The table lists the minimum direct gap, surface energy relative to the bulk and H2 and ionisation energy of 9 films that contain silicon, calculated with PBEsol in VASP 6.6.1.

```
crystal          crystal structure              film  minimum direct gap (eV)  surface energy against bulk and H2 (J/m²)  ionisation energy (eV)
Si2Ge(11-20)                  P3m1   3.9 Å, H-capped                     2.05                                        0.2                     5.0
SiGe3(11-20)                  P3m1   5.9 Å, H-capped                     2.22                                        0.3                     5.0
Si3GeSn2(11-20)               P3m1   8.3 Å, H-capped                     1.14                                        0.2                     4.6
Si3Sn(010)                    Fmm2   9.6 Å, H-capped                     0.87                                        0.3                     4.5
Si2Sn(100)                   I-4m2   4.1 Å, H-capped                     1.30                                        0.2                     4.8
SiC(110)               zinc blende  20.0 Å, H-capped                     1.47                                        0.0                     5.0
Si3Ge(11-20)                   R3m   7.8 Å, H-capped                     1.08                                        0.2                     4.6
Si5Sn(100)                   I-4m2   7.9 Å, H-capped                     0.75                                        0.2                     4.5
SiGe3Sn2(010)                   Cm   4.2 Å, H-capped                     1.94                                        0.3                     4.9
```

The ionisation energy and the minimum direct gap tend to rise together: a higher ionisation energy usually goes with a larger minimum direct gap. Compared with SiGe3Sn2(010), SiC(110) has a higher ionisation energy (5.0 eV against 4.9 eV) but a smaller minimum direct gap (1.47 eV against 1.94 eV), which runs against the trend. On average, the minimum direct gap is 1.69 eV for the 5 crystals that contain germanium and 1.10 eV for the rest.